For 12 crystals that contain sulfur, the minimum direct gap, formation energy and volume per atom listed here were calculated with r2SCAN, using VASP. Mean atomic masses are taken from the formula rather than from the calculations.

```
crystal      structure  minimum direct gap (eV)  formation energy (eV/atom)  volume per atom (Å³)  mean atomic mass (u)
HfS2            Pca2_1                    1.769                      -1.683                 19.63                    81
Rb2TaAgS4         Fddd                    2.851                      -1.238                 30.23                    73
Ag2SO4            Fddd                    1.904                      -1.022                 13.64                    45
Zn6SeS5           P3m1                    2.228                      -0.951                 20.08                    53
ZnGa2S4            I-4                    2.941                      -0.898                 20.90                    48
BeCdSeS           Pmm2                    2.034                      -0.834                 20.90                    58
ZnCd3S4             Cm                    1.734                      -0.831                 23.89                    66
Zn2Cd4Se3S3       P3m1                    1.229                      -0.782                 25.14                    76
Be2Cd3TeS4       I-4m2                    1.242                      -0.757                 22.16                    61
AlInHgTe2S2         C2                    1.165                      -0.604                 29.77                    95
Cs3AgS        P6_3/mmc                    1.951                      -0.581                 54.44                   108
CdSnPbS3          P3m1                    0.738                      -0.578                 23.79                    89
```

With 54.44 Å³, Cs3AgS has the largest volume per atom in the table, and Ag2SO4 has the smallest, at 13.64 Å³. As a rule, the volume per atom tends to be larger where the mean atomic mass is higher. One exception is HfS2: its mean atomic mass is higher than that of Be2Cd3TeS4 (81 u against 61 u), yet its volume per atom, 19.63 Å³, is smaller than that of Be2Cd3TeS4, 22.16 Å³.